### Calculated mean nearest-neighbour distance, formation energy and density, crystals of space group I-4m2

We calculate mean nearest-neighbour distance, formation energy and density for 12 crystals of space group I-4m2 with LDA, running CP2K, and list the results below. Unlike the other columns, the mean atomic mass is read off the formula rather than computed.

| crystal | mean nearest-neighbour distance (Å) | formation energy (eV/atom) | mean atomic mass (u) | density (g/cm³) |
|---|---|---|---|---|
| Ti3Si4SnS16 | 2.2017 | -0.824 | 37 | 2.95 |
| YInMoSnS8 | 2.3403 | -0.685 | 56 | 3.88 |
| AlGa2In2P5 | 2.4029 | -0.363 | 55 | 4.20 |
| Mg4SbBr2N | 2.4487 | -0.800 | 49 | 3.94 |
| GaIn2AsP2 | 2.4669 | -0.250 | 73 | 5.05 |
| Mg2Zn2CdSe5 | 2.4892 | -0.833 | 69 | 4.65 |
| Hg3SeS2 | 2.5473 | -0.247 | 124 | 7.97 |
| Hg5TeS4 | 2.5604 | -0.232 | 126 | 7.90 |
| In2CuBiSe2 | 2.5651 | -0.204 | 110 | 6.63 |
| GeBiSbS4 | 2.6846 | -0.241 | 76 | 5.54 |
| InGe | 2.7971 | 0.190 | 94 | 7.20 |
| GaIn2Bi3 | 2.8013 | 0.018 | 154 | 7.42 |

We see a general tendency for a higher formation energy to go with a larger mean nearest-neighbour distance. Not every pair follows the pattern. For YInMoSnS8 and Mg2Zn2CdSe5, the formation energies are -0.685 eV/atom and -0.833 eV/atom, so YInMoSnS8 has the higher formation energy, yet the mean nearest-neighbour distances are 2.3403 Å and 2.4892 Å, and the mean nearest-neighbour distance of YInMoSnS8 is the smaller one.

These calculations do not show whether all of these crystals can be made, and some exist only on paper.